Calculations with PBE in VASP gave the bulk modulus, volume per atom and minimum direct gap listed here. The table holds 10 crystals of four elements.

```
crystal     structure  bulk modulus (GPa)  volume per atom (Å³)  minimum direct gap (eV)
Mg2C2S3O3          C2                  35                18.550                     2.57
BaSrHf2O6       Fm-3m                 161                14.511                     3.64
Al2In3As4P        R3m                  57                26.436                     0.24
Na2LiCo3O6       C2/m                 141                 9.241                     0.93
Cd4SiSnO8       F-43m                 131                13.383                     0.43
Al2Ga3AsP4       Imm2                  76                21.388                     1.41
Zn2Hg2SeS3       Pmm2                  56                24.214                     0.27
CaMgAsBr         Pmm2                  24                33.488                     1.27
KNaSb2O6           R3                  43                15.251                     2.76
TaSn2BiO6         R-3                  73                15.265                     1.97
```

BaSrHf2O6 has the highest bulk modulus, at 161 GPa. CaMgAsBr has the lowest, at 24 GPa. Compare volume per atom and bulk modulus. In most cases, the crystal with the larger volume per atom has the lower bulk modulus. Compare Al2In3As4P with Mg2C2S3O3. Al2In3As4P has the larger volume per atom: 26.436 Å³ against 18.550 Å³. Its bulk modulus is higher, though: 57 GPa against 35 GPa. The mean bulk modulus is 97 GPa for the 6 crystals that contain oxygen, and 53 GPa for the others.